Here you will find 16 crystals of space group P2/c with their mean nearest-neighbour distance, density and formation energy, each value calculated using PBEsol as implemented in GPAW 26.7.0.

| crystal | mean nearest-neighbour distance (Å) | density (g/cm³) | formation energy (eV/atom) |
|---|---|---|---|
| ZrTiO4 | 1.949 | 4.42 | −3.2849 |
| LiGaSeS | 2.514 | 4.44 | −0.8595 |
| ZrTiSi4 | 2.563 | 4.62 | −0.6407 |
| TiMoSi4 | 2.504 | 5.23 | −0.5917 |
| ZrGe3O8 | 1.911 | 5.27 | −2.0723 |
| HfTiSi4 | 2.559 | 6.30 | −0.6169 |
| ZrHfSi4 | 2.631 | 6.60 | −0.6398 |
| TiTaSi4 | 2.525 | 6.70 | −0.6180 |
| ScTaO4 | 1.955 | 6.93 | −3.2468 |
| TaAlO4 | 1.906 | 7.44 | −2.9616 |
| TaFeO4 | 1.938 | 7.62 | −2.1539 |
| AgAuTe4 | 2.702 | 8.43 | −0.0707 |
| BiSb | 2.959 | 8.52 | 0.0135 |
| FeCo | 2.419 | 8.66 | 0.0246 |
| GaSn2Pb2 | 2.950 | 8.86 | 0.0274 |
| SnPb | 3.044 | 9.38 | 0.0535 |

There is a general tendency for a larger mean nearest-neighbour distance to go with a higher formation energy. Do not expect it to hold for every pair. There are exceptions, ZrHfSi4 among them. Its mean nearest-neighbour distance (2.631 Å) is larger than that of FeCo (2.419 Å), while its formation energy (−0.6398 eV/atom) is lower than that of FeCo (0.0246 eV/atom). A further case is ZrTiSi4 compared with TiMoSi4: ZrTiSi4 has a larger mean nearest-neighbour distance, 2.563 Å against 2.504 Å, but a formation energy that is lower, −0.6407 eV/atom against −0.5917 eV/atom. The largest mean nearest-neighbour distance in the table belongs to SnPb, at 3.044 Å. At the other end, TaAlO4 has the smallest mean nearest-neighbour distance, at 1.906 Å.